The calculations covered 10 point defects in crystals that contain selenium. They were done in the unnamed code with r2SCAN. The table records the outward shift of the neighbours, maximum shift of a host atom and gap between filled and empty levels for each.

```
crystal      crystal structure                                             defect  mean outward shift of neighbours (Å)  max. shift of a host atom (Å)  gap between filled and empty levels (eV)
Zn3Cd4SeS6                 R3m         Cd vacancy (site 1 of 4), cell of 41 atoms                                  -0.2                            0.2                                     0.000
Be4Se3S                  P-43m                        S vacancy, cell of 63 atoms                                  -0.1                            0.1                                     2.188
ZnHg3Te2Se2                 Cm                       Zn vacancy, cell of 31 atoms                                  -0.1                            0.3                                     0.000
Pb3SeS2                   C2/m          S vacancy (site 1 of 3), cell of 35 atoms                                  -0.1                            0.1                                     0.394
ScAsSe                  I4/mmm                       Sc vacancy, cell of 29 atoms                                   0.0                            0.1                                     0.000
Zn6SeS5                     Cm   Se-on-S antisite (site 2 of 5), cell of 24 atoms                                   0.1                            0.1                                     2.410
Zn4SeS3                  P-43m                 Se-on-S antisite, cell of 32 atoms                                   0.1                            0.1                                     2.379
MgCdSeS                   P3m1                 Se-on-S antisite, cell of 36 atoms                                   0.1                            0.1                                     1.988
Na4SeSO8                  F222         Na vacancy (site 2 of 2), cell of 27 atoms                                   0.1                            0.2                                     0.000
Zn2CdSe3                  P3m1  Cd-on-Zn antisite (site 4 of 4), cell of 48 atoms                                   0.1                            0.1                                     1.338
```

We saw a tendency in the table. Where the gap between filled and empty levels was larger, the maximum shift of a host atom was mostly smaller.